## Minimum optical phonon frequency, maximum zone-centre phonon frequency without LO shift, density and mean nearest-neighbour distance of crystals of three elements

Using UPET, the minimum optical phonon frequency, maximum zone-centre phonon frequency without LO shift, density and mean nearest-neighbour distance of the 7 crystals of three elements collected in this table were computed with PET-OMat-S.

```
crystal           min. optical phonon at Γ (cm⁻¹)  max. phonon at Γ, no LO shift (cm⁻¹)  density (g/cm³)  mean nearest-neighbour distance (Å)
CaPbBi2 (P4/mmm)                             47.2                                133.36            8.839                                3.490
TiMoGe (P-62m)                              110.4                                300.92            7.535                                2.608
CePd2P2 (I4/mmm)                             75.9                                400.45            8.082                                2.518
Co3PtSi4 (R3)                                99.4                                393.06            8.513                                2.351
Sc2AlN3 (Cmcm)                              -58.1                                646.29            4.130                                2.097
MnCoB2 (Amm2)                               226.2                                703.07            7.021                                1.980
WSnO5 (Pm)                                   51.4                                841.94            6.382                                1.928
```

With 226.2 cm⁻¹, MnCoB2 shows the highest minimum optical phonon frequency in the table, while the lowest minimum optical phonon frequency, -58.1 cm⁻¹, belongs to Sc2AlN3. No clear relation between the density and the minimum optical phonon frequency is apparent in this table. By convention, the phonon frequencies below report imaginary modes as negative numbers, and these mark the structure as unstable in this form.